**Exercise: defect formation energy and gap between filled and empty levels across selenium vacancies**

Here 9 selenium vacancies are compared by their defect formation energy and gap between filled and empty levels, each value calculated with r2SCAN as implemented in VASP 6.6.1.

\begin{tabular}{lrrrr}
\hline
crystal & crystal structure & defect & defect formation energy (eV) & gap between filled and empty levels (eV) \\
\hline
Th2SeN2 & I4/mmm & Se vacancy, cell of 24 atoms & 4.8 & 0.653 \\
MgZn6Te2Se5 & R3m & Se vacancy (site 3 of 5), cell of 41 atoms & 4.1 & 0.856 \\
MgZn3CdSe5 & Imm2 & Se vacancy (site 5 of 5), cell of 29 atoms & 3.7 & 1.812 \\
Pb2TeSe & C2/m & Se vacancy (site 1 of 2), cell of 35 atoms & 2.6 & 0.186 \\
SrAgBiSe3 & P2\_1/m & Se vacancy (next to 1 Ag, 2 Bi and 3 Sr), cell of 23 atoms & 2.1 & 1.369 \\
CdCu2GeSe4 & I-42m & Se vacancy, cell of 31 atoms & 2.0 & 0.363 \\
Hf3SnSe2S6 & – & Se vacancy, sheet, cell of 35 atoms & 1.5 & 0.862 \\
ZnHg3Se2S2 & Pmm2 & Se vacancy, cell of 31 atoms & 1.4 & 0.894 \\
Zn3Hg3Te2Se3S & P31m & Se vacancy, cell of 35 atoms & 1.4 & 0.983 \\
\hline
\end{tabular}

Reading down the column, the Se vacancy in MgZn3CdSe5 has the largest gap between filled and empty levels, 1.812 eV, and the Se vacancy in Pb2TeSe the smallest, 0.186 eV. If the crystals are sorted by gap between filled and empty levels, the defect formation energy column does not follow in any clear way. Similar gap between filled and empty levels does not guarantee similar defect formation energy, as the Se vacancy in MgZn6Te2Se5 (0.856 eV, 4.1 eV) and the Se vacancy in Hf3SnSe2S6 (0.862 eV, 1.5 eV) show. If only the 4 crystals that contain zinc are taken, the mean gap between filled and empty levels is 1.136 eV. Without them it is 0.687 eV. Defect energies are given for neutral defects, with atoms exchanged with the pure elements.